### Band gap, formation energy, effective hole mass and volume per atom of crystals that contain silicon

This table lists the band gap, formation energy, effective hole mass and volume per atom of 8 crystals that contain silicon. All values were calculated with LDA in ABINIT 10.8.3.

| crystal | structure | band gap (eV) | formation energy (eV/atom) | hole mass (mₑ) | volume per atom (Å³) |
|---|---|---|---|---|---|
| MgSiS3 | R-3 | 1.438 | -1.0142 | 0.7 | 17.186 |
| SiC | zinc blende | 1.311 | -0.2979 | 0.5 | 10.118 |
| Ba2AlGaSi2H2 | Cm | 0.448 | -0.5280 | 0.6 | 19.602 |
| Si2GeSnO8 | Cmmm | 2.890 | -2.4874 | 1.3 | 9.001 |
| HfSi2SnO8 | Cmmm | 3.088 | -2.9037 | 1.5 | 9.723 |
| Mg2SiGeO6 | R3 | 5.031 | -2.8269 | 2.1 | 8.991 |
| Si2SnPbO8 | Cmmm | 1.173 | -2.1700 | 1.4 | 10.074 |
| VCoSi | half-Heusler | 0.491 | -0.6526 | 0.6 | 12.517 |

Ba2AlGaSi2H2 has the largest volume per atom in the table, at 19.602 Å³. The smallest volume per atom belongs to Mg2SiGeO6, at 8.991 Å³. Across the table, a larger volume per atom tends to go with a smaller band gap. MgSiS3 and Si2SnPbO8 go against this tendency. MgSiS3 has the larger volume per atom of the two (17.186 Å³ against 10.074 Å³), yet its band gap (1.438 eV) is larger than that of Si2SnPbO8 (1.173 eV). The volume per atom is almost the same for Si2GeSnO8 (9.001 Å³) and Mg2SiGeO6 (8.991 Å³), yet the band gap differs clearly, 2.890 eV against 5.031 eV. The mean volume per atom is 9.447 Å³ among the 4 crystals that contain oxygen and 14.856 Å³ among the others. Keep in mind that LDA usually gives band gaps below the measured ones. Whether all of these crystals can be made is not something these calculations show. A few of them exist only on paper.